# Results for crystals of space group P4/mmm that contain oxygen: elastic constant C12 and mean nearest-neighbour distance

The table lists elastic constant C12 and mean nearest-neighbour distance for 8 crystals of space group P4/mmm that contain oxygen, calculated with PET-OMat-S in UPET. Only the mean atomic mass is not computed here. It is derived from the formula. Caveat: the calculations say nothing on whether all these crystals can be made, and some are paper crystals only.

```
crystal	mean atomic mass (u)	C12 (GPa)	mean nearest-neighbour distance (Å)
Ba2VPO6	45	88.3	2.041
KGdCr2O6	40	150.7	2.064
La2MnAlO6	46	111.8	2.071
SrNiCO2	38	87.8	2.100
Ba2VAsO6	50	93.2	2.155
Ba2VSbO6	54	80.2	2.187
Ba2MgHgO4	70	45.0	2.198
YCd4SbO4	72	79.0	2.349
```

Crystals with a higher elastic constant C12 mostly have a smaller mean nearest-neighbour distance. Not every pair follows this. For La2MnAlO6 the elastic constant C12 is 111.8 GPa, for Ba2VPO6 it is 88.3 GPa, yet the mean nearest-neighbour distance of La2MnAlO6, at 2.071 Å, is larger than the 2.041 Å of Ba2VPO6. The 4 crystals that contain barium have a mean elastic constant C12 of 76.7 GPa. The others average 107.3 GPa.